### A table of work function and mean nearest-neighbour distance for films with (10-10) faces that contain silver

Listed in the table are the work function and mean nearest-neighbour distance of 7 films with (10-10) faces that contain silver, computed with LDA using the VASP 6.6.1 code.

| crystal | crystal structure | film | work function (eV) | mean nearest-neighbour distance (Å) |
|---|---|---|---|---|
| AgAuSnPb(10-10) | – | 7 Å, Pb at the surface | 4.14 | 2.75 |
| MgAg(10-10) | R-3m | 4.3 Å | 3.97 | 2.74 |
| AgAuSn2(10-10) | P-3m1 | 3.7 Å | 4.57 | 2.69 |
| AgAuPdSn(10-10) | – | 7 Å, Pd at the surface | 4.83 | 2.63 |
| AgAuSiSn(10-10) | – | 7 Å, Si at the surface | 4.76 | 2.60 |
| CoAgSb2(10-10) | P-3m1 | 7.0 Å | 4.78 | 2.53 |
| Ag2F(10-10) | CdI2 type | 10.0 Å | 5.23 | 2.32 |

Of all the crystals in the table, Ag2F(10-10) has the largest work function, at 5.23 eV, and MgAg(10-10) the smallest work function, at 3.97 eV. Crystals with a larger mean nearest-neighbour distance tend to have a smaller work function, although the trend is not strict. Look at AgAuSnPb(10-10) and MgAg(10-10) to see that the rule is not strict: AgAuSnPb(10-10) has a larger mean nearest-neighbour distance (2.75 Å against 2.74 Å), but a larger work function (4.14 eV against 3.97 eV).